Table of densities of states near the Fermi level for crystals of space group I4/mmm

The table holds densities of states near the Fermi level for 11 crystals of space group I4/mmm. The values come from WC calculations run in FLEUR. Before these calculations, each structure was relaxed with PBEsol. Unlike the other columns, the mean atomic mass needs no calculation beyond the formula.

| crystal | DOS within 0.2 eV of the Fermi level (states/eV per atom) | mean atomic mass (u) |
|---|---|---|
| VPd3 | 0.829 | 92.6 |
| SrCd2Si2 | 0.303 | 73.7 |
| Fe2Co | 1.719 | 56.9 |
| CoSi2 | 0.350 | 38.4 |
| ScNi2Si2 | 0.683 | 43.7 |
| Y2CuO4 | 0.097 | 43.6 |
| CoCu2 | 0.809 | 62.0 |
| SrFe2P2 | 0.474 | 52.3 |
| HfAu2 | 0.475 | 190.8 |
| CaHg2Sb2 | 0.475 | 137.0 |
| CuAuSn | 0.298 | 126.4 |

Here mean atomic mass and density of states near the Fermi level vary without a clear connection. For the 3 crystals that contain cobalt, the mean density of states near the Fermi level is 0.959 states/eV per atom, against 0.454 states/eV per atom for the others.